We consider 15 crystals that contain zinc. Their formation energy, volume per atom and density were calculated with VASP at the optPBE-vdW level and are listed below.

| crystal | structure | formation energy (eV/atom) | volume per atom (Å³) | density (g/cm³) |
|---|---|---|---|---|
| ZnCd2Se3 | I2_12_12_1 | -0.529 | 25.003 | 5.83 |
| Zn2CdSe3 | I2_12_12_1 | -0.541 | 23.323 | 5.70 |
| ZnCu2GeTe4 | I-4 | -0.179 | 28.614 | 5.63 |
| ZnAgAuGeTe4 | P2 | -0.132 | 31.669 | 6.25 |
| ZnAgAuGeTe4 | I-4 | -0.134 | 31.685 | 6.24 |
| Zn4AlGaAg2Se8 | Amm2 | -0.624 | 24.869 | 5.03 |
| Zn2SiSnBi4 | I-4 | 0.140 | 34.343 | 6.73 |
| ZnInBiTe | R3m | -0.161 | 35.483 | 6.05 |
| ZnAlSbSe | R3m | -0.460 | 27.428 | 4.44 |
| CsZn4AsN2 | P4/mmm | 0.025 | 18.310 | 5.64 |
| Zn3Be2Se4S | I-4m2 | -0.797 | 20.585 | 4.53 |
| ZnInAsTe | R3m | -0.336 | 30.086 | 5.28 |
| ZnInSbTe | R3m | -0.250 | 33.702 | 5.29 |
| ZnCdTe2 | P3m1 | -0.428 | 33.248 | 5.41 |
| ZnAlSeN | R3m | -0.648 | 16.167 | 4.76 |

The density ranges from 4.44 g/cm³ for ZnAlSbSe to 6.73 g/cm³ for Zn2SiSnBi4. In general, a higher formation energy goes together with a higher density. ZnInAsTe and Zn2CdSe3 form an exception: with formation energy values of -0.336 eV/atom and -0.541 eV/atom, the density of ZnInAsTe (5.28 g/cm³) is lower than that of Zn2CdSe3 (5.70 g/cm³). Averaged over the 3 crystals that contain aluminium, the density is 4.74 g/cm³. For the remaining crystals the mean is 5.71 g/cm³.